# Minimum optical phonon frequency, maximum zone-centre phonon frequency without LO shift, formation energy and density of crystals of four elements

The table holds calculated minimum optical phonon frequency, maximum zone-centre phonon frequency without LO shift, formation energy and density. It covers 8 crystals of four elements. The calculations used PET-MAD-S 1.6 in UPET 0.3.1.

| crystal | structure | min. optical phonon at Γ (cm⁻¹) | max. phonon at Γ, no LO shift (cm⁻¹) | formation energy (eV/atom) | density (g/cm³) |
|---|---|---|---|---|---|
| Al2Ga2SbP3 | Amm2 | 54.0 | 408.9 | -0.46 | 3.774 |
| ZnSn2Pb3Se6 | P4mm | -125.5 | 208.0 | -0.52 | 7.018 |
| InGeBiSe4 | I-4m2 | -119.7 | 198.3 | -0.31 | 6.362 |
| Ga2CuAsS2 | I-4m2 | 72.6 | 334.0 | -0.60 | 4.709 |
| Ti3NbSi2Ge2 | Pmmm | 26.8 | 374.5 | -0.43 | 5.886 |
| YSc2AlN4 | I4/mmm | -245.8 | 549.3 | -1.81 | 4.686 |
| AlInSbN | P3m1 | 75.0 | 678.1 | -0.11 | 5.343 |
| HfTl2As2S6 | P-3 | 35.3 | 371.5 | -0.78 | 5.380 |

The highest maximum zone-centre phonon frequency without LO shift belongs to AlInSbN, at 678.1 cm⁻¹. The lowest maximum zone-centre phonon frequency without LO shift belongs to InGeBiSe4, at 198.3 cm⁻¹. There is a negative tendency. Where the density is higher, the maximum zone-centre phonon frequency without LO shift is mostly lower.

An exception: Ti3NbSi2Ge2 has a higher density than Ga2CuAsS2 (5.886 g/cm³ against 4.709 g/cm³). Its maximum zone-centre phonon frequency without LO shift is higher all the same (374.5 cm⁻¹ against 334.0 cm⁻¹). AlInSbN and HfTl2As2S6 have nearly the same density: 5.343 g/cm³ and 5.380 g/cm³. Their maximum zone-centre phonon frequency without LO shift differs clearly: 678.1 cm⁻¹ and 371.5 cm⁻¹. Negative values in the table are imaginary frequencies. Where one appears, the structure is not stable as given. Some of these crystals exist only as calculations. Whether all of them can be made is not shown here.